### Mean nearest-neighbour distance, density of states near the Fermi level and formation energy computed for crystals that contain silver

For 12 crystals that contain silver, the table reports the mean nearest-neighbour distance, density of states near the Fermi level and formation energy, computed at the LDA level in SIESTA. Mean atomic masses are included for reference. They follow from the formula of each crystal.

| crystal | structure | mean nearest-neighbour distance (Å) | DOS within 0.2 eV of the Fermi level (states/eV per atom) | formation energy (eV/atom) | mean atomic mass (u) |
|---|---|---|---|---|---|
| InAg6Au | P4/mmm | 2.85 | 0.262 | -0.054 | 119.88 |
| In3Ag3Sn2 | Pm | 2.79 | 0.363 | 0.028 | 113.19 |
| Ag2PdSn | P3m1 | 2.74 | 0.312 | -0.013 | 110.22 |
| CuAgPdSn | F-43m | 2.72 | 0.308 | -0.145 | 99.14 |
| InAgAu3 | P3m1 | 2.71 | 0.317 | 0.005 | 162.72 |
| AlAgPtRh | Pmmm | 2.68 | 0.759 | -0.422 | 108.21 |
| CoAg | WC type | 2.65 | 1.345 | 0.518 | 83.40 |
| LiAgGe | P6_3/mmc | 2.65 | 0.286 | -0.207 | 62.48 |
| Ti2CuAg | P4mm | 2.63 | 0.558 | -0.109 | 66.79 |
| CuAgRu | P3m1 | 2.60 | 0.910 | 0.360 | 90.83 |
| BaNiAgP2 | I-4m2 | 2.58 | 0.565 | -0.542 | 73.17 |
| InAgSe2 | R3m | 2.57 | 0.179 | -0.260 | 95.16 |

Crystals with a larger mean nearest-neighbour distance tend to have a higher mean atomic mass as well, although the relation is not strict. One case that departs from this is LiAgGe, whose mean nearest-neighbour distance of 2.65 Å exceeds the 2.57 Å of InAgSe2, while its mean atomic mass of 62.48 u is lower than the 95.16 u of InAgSe2. The mean nearest-neighbour distance ranges from 2.57 Å for InAgSe2 to 2.85 Å for InAg6Au. A similar mean nearest-neighbour distance does not imply a similar mean atomic mass: CuAgPdSn (2.72 Å, 99.14 u) and InAgAu3 (2.71 Å, 162.72 u) are an example.